This table holds distance to the site's neighbours and change in volume per atom of 15 point defects in crystals that contain copper. Each value is an r2SCAN result from the unnamed code.

```
crystal     crystal structure                                            defect  mean distance to neighbours (Å)  change in volume (%)
Al2CuAsSe2              I-4m2                        Bi-doped, cell of 30 atoms                            2.659                 2.357
Al2Cu                  I4/mcm                                           12.5% V                            2.566                 1.547
Cu2SnS3                    Cc                                          8.33% Zn                            2.353                 1.342
K5CuSb2                  R-3m  25% Pb, +1.2% biaxial strain in the (0001) plane                            2.962                 0.986
CuInS2                  I-42d                                            10% Pt                            2.382                 0.603
Cu3Pd              Cu3Au type                        Au-doped, cell of 32 atoms                            2.623                 0.587
CuBS2                   I-42d                                            10% Zn                            2.309                 0.493
GaCuSe2                 P-4m2                        Si-doped, cell of 32 atoms                            2.373                 0.438
CoCu2Ag                  P3m1                                          11.1% Fe                            2.670                 0.240
Cu3N                ReO3 type                        Cd-doped, cell of 32 atoms                            2.640                 0.189
CuSbS2                   Pnma                        Ge-doped, cell of 32 atoms                            2.512                 0.122
Cu2ZnSnS4               I-42m                                          12.5% Hf                            2.411                −0.056
Cu2HgGeS4              Pmn2_1                        Cd-doped, cell of 32 atoms                            2.552                −0.137
Cu3Au              Cu3Au type                        Pd-doped, cell of 32 atoms                            2.613                −0.771
Cu2ZnSnSe4                I-4                                          12.5% Ir                            2.394                −0.925
```

Bi-doped Al2CuAsSe2 has the largest change in volume per atom in the table, 2.357 %. Cu2ZnSnSe4 with 12.5% Ir has the smallest, −0.925 %. Across these crystals, distance to the site's neighbours does not follow change in volume per atom in any clear way.